**Lattice parameter a, minimum optical phonon frequency, minimum direct gap and maximum zone-centre phonon frequency without LO shift of crystals of space group Fm-3m that contain oxygen**

What we had here were 6 crystals of space group Fm-3m that contain oxygen, and for each of them we calculated the lattice parameter a, minimum optical phonon frequency, minimum direct gap and maximum zone-centre phonon frequency without LO shift with PBE, using the unnamed code.

| crystal | a (Å) | min. optical phonon at Γ (cm⁻¹) | minimum direct gap (eV) | max. phonon at Γ, no LO shift (cm⁻¹) |
|---|---|---|---|---|
| ZrHfPb2O6 | 8.3523 | -167.07 | 2.4 | 811.2 |
| KSn2BiO6 | 8.1858 | -276.13 | 1.2 | 787.6 |
| Ba2ZnMoO6 | 8.1799 | 98.50 | 2.3 | 746.2 |
| K2TaAsO6 | 7.7789 | 172.83 | 1.7 | 812.4 |
| KScTi2O6 | 7.7449 | -323.16 | 1.2 | 860.1 |
| Mg2TaAlO6 | 7.6327 | -306.97 | 1.6 | 935.2 |

For lattice parameter a, the range ran from 7.6327 Å for Mg2TaAlO6 up to 8.3523 Å for ZrHfPb2O6. There was a rough trend the other way round: a larger lattice parameter a tended to come with a lower maximum zone-centre phonon frequency without LO shift. One exception was ZrHfPb2O6 against Ba2ZnMoO6. ZrHfPb2O6 had the larger lattice parameter a (8.3523 Å against 8.1799 Å), yet its maximum zone-centre phonon frequency without LO shift was higher, 811.2 cm⁻¹ against 746.2 cm⁻¹. When we listed the phonon frequencies, we gave imaginary ones a minus sign. So a negative value in that table meant the structure was not stable in this form.